**Log entry, crystals of space group P6/mmm that contain titanium: entropy at 298 K, heat capacity at 300 K and transverse speed of sound**

For this entry we calculated the entropy at 298 K, heat capacity at 300 K and transverse speed of sound of 6 crystals of space group P6/mmm that contain titanium, using PET-OMAD-S as implemented in UPET 0.3.1.

\begin{tabular}{lrrr}
\hline
crystal & entropy at 298 K (J/(K·mol of atoms)) & isobaric heat capacity at 300 K (J/(K·mol of atoms)) & transverse speed of sound (km/s) \\
\hline
Ti & 30.16 & 23.8 & 3.27 \\
Hf3TiB8 & 13.82 & 16.4 & 4.66 \\
Mg3TiB8 & 11.10 & 15.9 & 6.93 \\
HfTi3B8 & 10.87 & 15.4 & 6.00 \\
MgTi3B8 & 9.78 & 15.1 & 7.30 \\
TiB2 & 9.22 & 14.8 & 7.35 \\
\hline
\end{tabular}

The transverse speed of sound and the heat capacity at 300 K mostly move in opposite directions here, with a few crystals out of step. An exception to watch for is Mg3TiB8. Its transverse speed of sound of 6.93 km/s is above the 6.00 km/s of HfTi3B8, and still its heat capacity at 300 K (15.9 J/(K·mol of atoms)) is higher than that of HfTi3B8 (15.4 J/(K·mol of atoms)). No crystal in the table has a transverse speed of sound above that of TiB2 (7.35 km/s) or below that of Ti (3.27 km/s).